**Table: band gap and mean nearest-neighbour distance of crystals of space group C2 that contain germanium**

The table lists band gap and mean nearest-neighbour distance for 10 crystals of space group C2 that contain germanium, calculated with LDA in SIESTA 5.4.2. Unlike the other columns, the mean atomic mass needs no calculation: the formula fixes it.

```
crystal        band gap (eV)  mean nearest-neighbour distance (Å)  mean atomic mass (u)
Mg10GeBi                0.00                                 3.03                    44
CdGe2SnO7               1.75                                 1.83                    44
SiGe3Sn2N8              1.48                                 1.84                    43
YInGe2O7                2.82                                 1.84                    42
Si3Ge3N8                3.16                                 1.76                    30
HfTiSi3Ge               0.00                                 2.58                    64
NaLiTa2Ge2O10           3.28                                 1.85                    44
Si8Ge2SnC               0.00                                 2.21                    42
Mg2Ag4SiGeTe8           0.29                                 2.63                   100
TiTaSi3Ge               0.00                                 2.54                    64
```

A similar mean nearest-neighbour distance does not ensure a similar band gap: CdGe2SnO7 and NaLiTa2Ge2O10 have 1.83 Å and 1.85 Å, yet 1.75 eV and 3.28 eV. In most cases a larger mean nearest-neighbour distance comes with a smaller band gap. NaLiTa2Ge2O10 and CdGe2SnO7 run against this: NaLiTa2Ge2O10 has the larger mean nearest-neighbour distance (1.85 Å against 1.83 Å), yet its band gap is larger, 3.28 eV against 1.75 eV. A further exception: Mg2Ag4SiGeTe8 has the larger mean nearest-neighbour distance (2.63 Å against 2.21 Å), yet its band gap is larger than that of Si8Ge2SnC (0.29 eV against 0.00 eV). Of the entries, 3 contain oxygen. Their band gap averages 2.62 eV, that of the others 0.70 eV. Measured band gaps are usually larger than those calculated with LDA.